The table below lists the electron affinity, ionisation energy, band gap and surface energy of 14 films with (11-20) faces. All values were calculated with PBE in VASP.

| crystal | crystal structure | film | electron affinity (eV) | ionisation energy (eV) | band gap (eV) | surface energy (J/m²) |
|---|---|---|---|---|---|---|
| SrPbF4(11-20) | R-3m | 8.4 Å | 1.431 | 6.355 | 4.923 | 0.351 |
| Cs2PtC2(11-20) | P-3m1 | 8.6 Å | 1.631 | 2.074 | 0.443 | 0.281 |
| HfSiC2(11-20) | P6_3mc | 6.6 Å | 2.746 | 3.678 | 0.932 | 1.315 |
| HfAl2CdO6(11-20) | P-3m1 | 5.1 Å | 3.274 | 5.685 | 2.411 | 0.823 |
| MgZn4SeS4(11-20) | R3m | 5.9 Å | 3.524 | 6.129 | 2.605 | 0.387 |
| Al2Ga2SbAs3(11-20) | R3m | 4.2 Å | 3.670 | 5.306 | 1.636 | 0.434 |
| Ga4CdAs4Se(11-20) | R3m | 4.1 Å | 3.676 | 5.327 | 1.651 | 0.369 |
| KSbO3(11-20) | R-3 | 5.5 Å | 3.705 | 6.090 | 2.386 | 0.549 |
| Ga4SbAsP2(11-20) | R3m | 4.1 Å | 3.718 | 5.288 | 1.570 | 0.399 |
| MgCdTe2(11-20) | R3m | 11.6 Å | 3.804 | 5.527 | 1.724 | 0.261 |
| PdTeSe(11-20) | P3m1 | 4.0 Å | 4.062 | 4.484 | 0.422 | 0.352 |
| In5As4P(11-20) | R3m | 6.5 Å | 4.381 | 4.970 | 0.590 | 0.498 |
| AlIn4As4P(11-20) | R3m | 6.4 Å | 4.493 | 5.077 | 0.584 | 0.528 |
| Li2WGeO6(11-20) | R-3 | 7.6 Å | 5.336 | 7.311 | 1.974 | 0.999 |

As a rule, crystals with a higher ionisation energy also have a larger band gap, though the tendency is not strict. One exception is AlIn4As4P(11-20). Its ionisation energy is higher than that of HfSiC2(11-20) (5.077 eV against 3.678 eV), yet its band gap is smaller (0.584 eV against 0.932 eV). Li2WGeO6(11-20) and HfAl2CdO6(11-20) likewise go against the tendency. Of the two, Li2WGeO6(11-20) has the higher ionisation energy (7.311 eV, compared with 5.685 eV for HfAl2CdO6(11-20)), and still its band gap of 1.974 eV is smaller than the 2.411 eV of HfAl2CdO6(11-20). The 3 crystals that contain oxygen have a mean ionisation energy of 6.362 eV. For the others the mean is 4.929 eV.